Calculations with LDA in SIESTA gave the Fermi velocity and net spin moment per atom listed here. The table holds 7 crystals of space group I4/mmm. Geometry: relaxed with PBEsol before the calculations shown here.

| crystal | mean Fermi velocity (×10⁵ m/s) | net moment per atom (μB) |
|---|---|---|
| Ti2AlAg | 3.285 | 0.00 |
| TaAl2Co | 2.602 | 0.03 |
| VPd3 | 2.903 | 0.06 |
| VCo3 | 2.163 | 0.38 |
| Ni | 3.231 | 0.56 |
| Fe2Si | 2.821 | 0.74 |
| MnAu2 | 7.786 | 1.31 |

There is no clear link between net spin moment per atom and Fermi velocity in these data. The largest net spin moment per atom in the table belongs to MnAu2. The smallest belongs to Ti2AlAg.